# Summary: lattice parameter a, elastic constant C11 and shear modulus of crystals of the CsCl type

Using UPET 0.3.1 with PET-MAD-S 1.6, I calculated the lattice parameter a, elastic constant C11 and shear modulus of 8 crystals of the CsCl type, and these are the values.

```
crystal  a (Å)  C11 (GPa)  shear modulus (GPa)
ZrRu     3.270      292.9                 61.9
ZnPd     3.032      134.5                 26.2
KI       4.283       37.7                  8.0
ScCu     3.243      132.2                 40.6
YAl      3.605       86.2                 38.8
CaPd     3.501       91.8                 23.9
AlRh     2.981      305.3                107.7
InRh     3.207      175.9                 49.9
```

AlRh has the highest shear modulus in the table (107.7 GPa), and KI has the lowest shear modulus (8.0 GPa). Broadly, the elastic constant C11 rises with the shear modulus across the table, though not in every case. An exception to this tendency: ScCu has a shear modulus of 40.6 GPa, above the 26.2 GPa of ZnPd, but its elastic constant C11 (132.2 GPa) is lower than that of ZnPd (134.5 GPa).